Table 1 lists the gap between filled and empty levels, distance to the site's neighbours, maximum atomic spin moment and change in volume per atom of 10 point defects in crystals that contain oxygen. I calculated all values with PBEsol in VASP.

| crystal | crystal structure | defect | gap between filled and empty levels (eV) | mean distance to neighbours (Å) | max. spin moment of an atom (μB) | change in volume (%) |
|---|---|---|---|---|---|---|
| MgZn2CdO4 | P3m1 | Ni-doped, cell of 32 atoms | 0.000 | 1.95 | 1.548 | -0.3 |
| Zr2HfTiO8 | I-4 | V-doped, cell of 48 atoms | 0.000 | 1.82 | 0.909 | 0.0 |
| YTiAl2O6 | R3 | 12.5% Pb | 0.000 | 2.41 | 0.861 | 4.7 |
| WMoO6 | P4mm | 8.33% N | 0.000 | 1.81 | 0.387 | 0.8 |
| Ta2O5 | Pbam | As-doped, cell of 28 atoms | 0.838 | 2.58 | 0.372 | 3.7 |
| TaNbAl2O8 | Cm | 6.25% P | 0.410 | 2.35 | 0.287 | 2.8 |
| Na2MgC2O6 | R-3 | Pb-doped, cell of 44 atoms | 0.454 | 2.61 | 0.215 | 3.4 |
| Li2TiSiO5 | P4/nmm | Bi-doped, cell of 36 atoms | 0.070 | 2.06 | 0.192 | 4.5 |
| AlGaIn2O6 | Cm | Zn-doped, cell of 30 atoms | 0.020 | 1.91 | 0.160 | 1.1 |
| CO2 | P3_121 | B-doped, cell of 27 atoms | 0.000 | 1.46 | 0.104 | 2.3 |

A similar distance to the site's neighbours does not imply a similar gap between filled and empty levels here. The distance to the site's neighbours of As-doped Ta2O5 is 2.58 Å and that of Pb-doped Na2MgC2O6 is 2.61 Å, but their gaps between filled and empty levels are 0.838 eV and 0.454 eV. The distance to the site's neighbours and the gap between filled and empty levels broadly go together in this table. A larger distance to the site's neighbours usually comes with a larger gap between filled and empty levels. This does not hold for YTiAl2O6 with 12.5% Pb and Zn-doped AlGaIn2O6. Although YTiAl2O6 with 12.5% Pb has the larger distance to the site's neighbours (2.41 Å against 1.91 Å), its gap between filled and empty levels (0.000 eV) is smaller than that of Zn-doped AlGaIn2O6 (0.020 eV).